# Computed formation energy, density and volume per atom of selected crystals of space group P3m1 that contain nitrogen

Below are the formation energy, density and volume per atom of 10 crystals of space group P3m1 that contain nitrogen. All values were calculated with PBEsol in VASP.

```
crystal      formation energy (eV/atom)  density (g/cm³)  volume per atom (Å³)
Al3B3PN5                          -0.80             3.18                   9.3
ScAl2BN4                          -1.17             3.35                  10.3
Al4InBN6                          -0.97             4.18                  10.5
GaB3As2N2                         -0.04             5.20                  11.2
Al4AsN3                           -0.99             3.52                  13.3
Al5GaP2N4                         -0.86             3.36                  13.3
CdGeN2                             0.21             6.58                  13.4
Al3SbN2                           -0.81             4.30                  14.8
Al4Ga2As3N3                       -0.40             4.40                  16.2
AlIn3AsN3                         -0.15             6.10                  16.6
```

The density and the formation energy tend to rise together: a higher density usually goes with a higher formation energy. Al4InBN6 and Al3B3PN5 break the pattern. The density is 4.18 g/cm³ for Al4InBN6 and 3.18 g/cm³ for Al3B3PN5, yet the formation energy of Al4InBN6, -0.97 eV/atom, is lower than the -0.80 eV/atom of Al3B3PN5. CdGeN2 has the highest density in the table, 6.58 g/cm³, and Al3B3PN5 has the lowest, 3.18 g/cm³. Calculations of this kind cannot tell whether every crystal in this list can actually be made. Some are known only on paper.